In this example, 16 crystals that contain yttrium are compared. Their density, volume per atom and effective hole mass were calculated with PBEsol, using VASP 6.6.1.

| crystal | structure | density (g/cm³) | volume per atom (Å³) | hole mass (mₑ) |
|---|---|---|---|---|
| Y3Al4GaO12 | R3 | 5.31 | 10.0 | 1.701 |
| YScAl2N4 | R-3m | 4.81 | 10.5 | 0.449 |
| YTaSi2O8 | I-4m2 | 5.71 | 11.0 | 2.432 |
| YNbSiGeO8 | I-4m2 | 4.97 | 11.4 | 2.896 |
| KYTi2O6 | P4/mmm | 4.65 | 11.4 | 1.371 |
| Lu2YAlO6 | R-3 | 7.64 | 12.2 | 1.979 |
| YSc3In3N7 | R3m | 6.47 | 12.2 | 0.414 |
| YAl4InN6 | Cm | 4.46 | 12.3 | 1.333 |
| YSc2In3N6 | Cm | 6.78 | 12.4 | 0.565 |
| Y2Sc3In2N7 | R3m | 6.10 | 12.5 | 0.423 |
| Y3Ga2N5 | C2/m | 6.14 | 12.9 | 0.490 |
| YInO3 | R3c | 6.19 | 13.5 | 2.012 |
| YGa3In2N6 | P3m1 | 6.14 | 13.8 | 0.362 |
| KYZr2O6 | Amm2 | 4.83 | 14.0 | 1.633 |
| YAl3PN3 | Cm | 3.61 | 14.0 | 0.405 |
| RbYTe2 | R-3m | 4.95 | 36.0 | 0.317 |

For Lu2YAlO6, the density is highest in the table, at 7.64 g/cm³. For YAl3PN3, it is lowest, at 3.61 g/cm³. From these values, no clear connection between density and effective hole mass can be drawn. YScAl2N4 and KYZr2O6 have nearly the same density, 4.81 g/cm³ and 4.83 g/cm³, but clearly different values of effective hole mass: 0.449 mₑ for YScAl2N4 and 1.633 mₑ for KYZr2O6.